For 14 crystals that contain oxygen, mean nearest-neighbour distance and band gap were calculated with HSEsol in the unnamed plane-wave code and are tabulated below.

| crystal | mean nearest-neighbour distance (Å) | band gap (eV) |
|---|---|---|
| ZnGeO3 (R-3) | 1.880 | 4.61 |
| InAgO2 (R-3m) | 2.082 | 1.64 |
| SrTiO3 (cubic perovskite) | 2.092 | 3.36 |
| WO3 (P4/nmm) | 1.804 | 1.71 |
| VO2 (rutile) | 1.892 | 0.00 |
| ZrSiO4 (I4_1/amd) | 1.700 | 6.54 |
| Y3InO6 (R3) | 2.174 | 5.30 |
| YIn3O6 (R3) | 2.122 | 3.63 |
| In2O3 (R-3c) | 2.109 | 2.85 |
| TiSnO4 (P2_12_12_1) | 1.932 | 4.42 |
| YInO3 (R3c) | 2.134 | 4.33 |
| Sr2ScRuO6 (Fm-3m) | 2.100 | 1.69 |
| LaLuO3 (Pnma) | 2.223 | 6.30 |
| HfTiO4 (P2_12_12_1) | 1.944 | 4.23 |

Across the table, the mean nearest-neighbour distance gives little indication of the band gap.